# Calculated volume per atom, density and minimum direct gap of crystals of space group I4/mcm

Calculated volume per atom, density and minimum direct gap for 16 crystals of space group I4/mcm. Method: PBEsol. Code: VASP.

```
crystal    volume per atom (Å³)  density (g/cm³)  minimum direct gap (eV)
TiPb3O5                    15.3              9.0                     1.64
HfCdO3                     12.6              8.9                     1.23
TlS                        25.3              7.8                     0.72
MnCdO3                     10.1              7.1                     0.23
CdTiO3                     11.0              6.3                     1.80
RbPb2I5                    38.0              6.2                     1.88
LaScO3                     13.0              5.9                     3.21
BaHfS3                     23.7              5.8                     1.23
RbBa4Sb3O                  36.2              5.2                     0.97
KBa4Sb3O                   35.5              5.0                     1.04
CaZrO3                     13.0              4.6                     3.71
CsPbCl3                    34.4              4.3                     2.07
CsHF2                      17.9              4.0                     6.57
KAgF4                      16.6              3.7                     1.87
KBrF4                      17.6              3.1                     3.25
K3SeO4F                    16.9              3.0                     4.07
```

TiPb3O5 has the highest density in the table, 9.0 g/cm³. K3SeO4F has the lowest, 3.0 g/cm³. Minimum direct gap and density tend to move in opposite directions here. There are exceptions. Not all pairs follow. For TiPb3O5, minimum direct gap is 1.64 eV and density is 9.0 g/cm³. For RbBa4Sb3O, minimum direct gap is 0.97 eV and density is 5.2 g/cm³. So the larger minimum direct gap comes with the higher density here. Similar minimum direct gap, different density: RbPb2I5 (1.88 eV, 6.2 g/cm³) and KAgF4 (1.87 eV, 3.7 g/cm³).